Each of the 6 titanium-doped crystals that contain carbon in the table was calculated with PET-OMAD-S using UPET, and the columns give their substitution energy, distance to the site's neighbours and change in volume per atom.

```json
[
  {"crystal": "HfNbC2", "crystal structure": "R-3m", "defect": "Ti-doped, cell of 28 atoms", "substitution energy (eV)": -0.478, "mean distance to neighbours (Å)": 2.2139, "change in volume (%)": -0.56},
  {"crystal": "TaNb3C4", "crystal structure": "Pmm2", "defect": "Ti-doped, cell of 32 atoms", "substitution energy (eV)": -0.431, "mean distance to neighbours (Å)": 2.2121, "change in volume (%)": -0.51},
  {"crystal": "TaNb3C3", "crystal structure": "R3m", "defect": "Ti-doped, +1.5% biaxial strain in the (0001) plane, cell of 28 atoms", "substitution energy (eV)": -0.358, "mean distance to neighbours (Å)": 2.1187, "change in volume (%)": -0.17},
  {"crystal": "Hf8C5", "crystal structure": "R-3m", "defect": "Ti-doped, cell of 26 atoms", "substitution energy (eV)": 0.114, "mean distance to neighbours (Å)": 2.1603, "change in volume (%)": -0.94},
  {"crystal": "Zr2HfCN2", "crystal structure": "P3m1", "defect": "Ti-doped, cell of 24 atoms", "substitution energy (eV)": 0.385, "mean distance to neighbours (Å)": 2.2380, "change in volume (%)": -1.39},
  {"crystal": "ZrHfCN", "crystal structure": "R3m", "defect": "Ti-doped, cell of 28 atoms", "substitution energy (eV)": 0.413, "mean distance to neighbours (Å)": 2.2497, "change in volume (%)": -1.40}
]
```

The highest substitution energy in the table belongs to Ti-doped ZrHfCN (0.413 eV), the lowest to Ti-doped HfNbC2 (-0.478 eV). If the crystals are compared in pairs, the one with the larger change in volume per atom mostly has the lower substitution energy. An exception is found in Ti-doped TaNb3C3 and Ti-doped HfNbC2, where the crystal with the larger change in volume per atom, Ti-doped TaNb3C3 (-0.17 % against -0.56 %), has the higher substitution energy, -0.358 eV against -0.478 eV. Averaged over the 3 crystals that contain niobium, the substitution energy is -0.422 eV. For the remaining crystals the mean is 0.304 eV. All defects are taken to be neutral. Their energies are given for atoms exchanged with the pure elements.